The table lists the formation energy and maximum atomic spin moment of 8 crystals that contain chlorine, calculated with PBE in SIESTA. The mean atomic mass is not a calculated result but follows directly from the chemical formula.

\begin{tabular}{lrrr}
\hline
crystal & formation energy (eV/atom) & max. spin moment of an atom (μB) & mean atomic mass (u) \\
\hline
CrBrCl (P4/nmm) & -0.7312 & 4.061 & 55.8 \\
LiFeCl4 (Cmmm) & -1.2080 & 3.890 & 34.1 \\
Mn2PCl (R-3m) & -0.4784 & 3.828 & 44.1 \\
TiBrCl (P4/nmm) & -1.3032 & 1.926 & 54.4 \\
CaVCl5 (C2/c) & -1.9228 & 1.904 & 38.3 \\
RbNiCl3 (P6\_3/mmc) & -1.4510 & 1.460 & 50.1 \\
CaTiCl5 (C2/c) & -2.1282 & 0.921 & 37.9 \\
Ba2CuI2Cl4 (I4/mmm) & -1.7728 & 0.000 & 81.5 \\
\hline
\end{tabular}

- A larger maximum atomic spin moment is mostly accompanied by a higher formation energy in this table.
- An exception is CrBrCl: its maximum atomic spin moment is larger than that of Mn2PCl (4.061 μB against 3.828 μB), yet its formation energy is lower (-0.7312 eV/atom against -0.4784 eV/atom).
- The maximum atomic spin moment ranges from 0.000 μB for Ba2CuI2Cl4 to 4.061 μB for CrBrCl.
- For LiFeCl4 and Mn2PCl, the maximum atomic spin moment differs only slightly (3.890 μB against 3.828 μB), whereas the formation energy differs considerably (-1.2080 eV/atom against -0.4784 eV/atom).